Point defects in crystals that contain silicon: change in volume per atom and density of states near the Fermi level

For 10 point defects in crystals that contain silicon, the table reports the change in volume per atom and density of states near the Fermi level. These are calculated values: GPAW 26.7.0 was used with LDA throughout.

| crystal | crystal structure | defect | change in volume (%) | DOS within 0.4 eV of the Fermi level (states/eV per atom) |
|---|---|---|---|---|
| TiTaSi2 | P-6m2 | 25% Zr | 2.8 | 0.5 |
| NbSiC2 | P3m1 | 12.5% Ga | 1.3 | 0.2 |
| Ti3PdSi4 | Pm | 25% Bi | 13.3 | 0.5 |
| WMoSi3Ge | P4mm | 16.7% Zn, +2% biaxial strain in the (001) plane | 1.4 | 0.4 |
| NbSi7C8 | P3m1 | 4.76% Ga | 1.0 | 0.1 |
| Si2GeC | Cm | 16.7% B | 0.7 | 0.1 |
| Si2GeSn | P3m1 | 12.5% Bi | 0.8 | 0.1 |
| MoSiC2 | P6_3mc | 12.5% Nb | 0.7 | 0.4 |
| TiSi | Cmmm | 25% Hf | 5.9 | 0.6 |
| NiSi2 | fluorite | Au-doped, cell of 24 atoms | 4.8 | 0.3 |

In most cases, a crystal whose change in volume per atom is larger also has a density of states near the Fermi level that is higher, although there are exceptions. NbSiC2 with 12.5% Ga and MoSiC2 with 12.5% Nb go against this tendency. The change in volume per atom of NbSiC2 with 12.5% Ga (1.3 %) is larger than that of MoSiC2 with 12.5% Nb (0.7 %), yet its density of states near the Fermi level (0.2 states/eV per atom) is lower than the density of states near the Fermi level of MoSiC2 with 12.5% Nb (0.4 states/eV per atom). If the table is split into the 3 crystals that contain titanium and the rest, the mean density of states near the Fermi level is 0.5 states/eV per atom for the first group and 0.2 states/eV per atom for the second.